## Calculated longitudinal speed of sound, lattice parameter c and elastic constant C12 for crystals of space group P6_222

This table covers 8 crystals of space group P6_222. Their longitudinal speed of sound, lattice parameter c and elastic constant C12 come from r2SCAN calculations run in the unnamed plane-wave code.

```
crystal  longitudinal speed of sound (km/s)  c (Å)  C12 (GPa)
MoPb2                                   3.5  7.576       61.9
NbPb2                                   3.6  7.624       52.6
MoSn2                                   5.1  7.449       69.9
WGe2                                    5.3  6.772       83.3
WSi2                                    6.8  6.608       82.6
NbSi2                                   8.3  6.579       68.7
MoSi2                                   8.3  6.576       75.7
VSi2                                    9.2  6.320       56.8
```

Of all entries, VSi2 reaches the highest longitudinal speed of sound (9.2 km/s) and MoPb2 the lowest (3.5 km/s). In most pairs, the crystal with the larger lattice parameter c has the lower longitudinal speed of sound. NbPb2 and MoPb2 run against this tendency: NbPb2 has the larger lattice parameter c (7.624 Å against 7.576 Å), yet its longitudinal speed of sound is higher, 3.6 km/s against 3.5 km/s. The 4 crystals that contain silicon have a mean longitudinal speed of sound of 8.2 km/s, the others one of 4.4 km/s.